# Crystals that contain silicon: calculated elastic constant C33 and density

For 9 crystals that contain silicon, we calculated the elastic constant C33 and density with PET-OMAD-S, using UPET 0.3.1, and collect the results in the following table. The mean atomic mass is given for reference. It depends only on the formula and was not computed.

| crystal | structure | mean atomic mass (u) | C33 (GPa) | density (g/cm³) |
|---|---|---|---|---|
| Lu2Sc2Si3 | P-6m2 | 74.9 | 85 | 5.040 |
| CdSiSbP | R3m | 73.3 | 104 | 4.875 |
| SiGe4Sn | P3m1 | 72.9 | 120 | 5.024 |
| Hf2Si4Ge3C3 | P3m1 | 60.3 | 138 | 5.815 |
| WSiC2 | P3m1 | 59.0 | 448 | 8.504 |
| Si2Sn | P-3m1 | 58.3 | 125 | 4.024 |
| La3Si2N3O4 | I-4m2 | 48.2 | 116 | 6.759 |
| Si2GeSnC2 | P3m1 | 45.3 | 273 | 4.898 |
| SiC | wurtzite | 20.0 | 551 | 3.215 |

The elastic constant C33 is highest for SiC (551 GPa) and lowest for Lu2Sc2Si3 (85 GPa). In most cases, a higher elastic constant C33 goes together with a lower mean atomic mass. The trend does not hold for Hf2Si4Ge3C3 and La3Si2N3O4. Although Hf2Si4Ge3C3 has the higher elastic constant C33 of the two (138 GPa against 116 GPa), its mean atomic mass is higher than that of La3Si2N3O4 (60.3 u against 48.2 u).